Maximum atomic spin moment and density of states near the Fermi level of point defects in crystals that contain iron

A table of 8 point defects in crystals that contain iron is given below, with the maximum atomic spin moment and density of states near the Fermi level of each. These quantities were computed with MS2, and VASP was used for the calculations. The crystal structures used here had been relaxed beforehand with a different method, PBEsol.

```
crystal     crystal structure                        defect  max. spin moment of an atom (μB)  DOS within 0.4 eV of the Fermi level (states/eV per atom)
FeNi6Sb                P4/mmm  Fe vacancy, cell of 31 atoms                               3.1                                                        0.6
LaFeNi4                 P-6m2                      12.5% Co                               2.8                                                        0.8
MnFePdSi                F-43m                        25% Pt                               3.3                                                        0.4
FeCoNiPd                 Pmmm                        25% Au                               3.1                                                        0.4
Fe2Co3Cu3               P-4m2                      16.7% Ni                               2.8                                                        0.6
GeFe2O4                spinel    Sb-doped, cell of 28 atoms                               3.7                                                        0.3
VFe2Sn                Heusler                        25% Sb                               0.7                                                        0.6
AlFeCu3Pd3              P-4m2                      16.7% Ga                               3.2                                                        0.5
```

- For LaFeNi4 with 12.5% Co, the density of states near the Fermi level is highest in the table, at 0.8 states/eV per atom. For Sb-doped GeFe2O4, it is lowest, at 0.3 states/eV per atom.
- A larger maximum atomic spin moment mostly goes with a lower density of states near the Fermi level in this table, but not in every case.
- The trend does not hold everywhere. Compared with VFe2Sn with 25% Sb, LaFeNi4 with 12.5% Co has a larger maximum atomic spin moment (2.8 μB against 0.7 μB), but its density of states near the Fermi level is higher (0.8 states/eV per atom against 0.6 states/eV per atom).
- The table can be split into the 3 crystals that contain palladium and the rest. The mean density of states near the Fermi level is 0.4 states/eV per atom for the first group and 0.6 states/eV per atom for the second.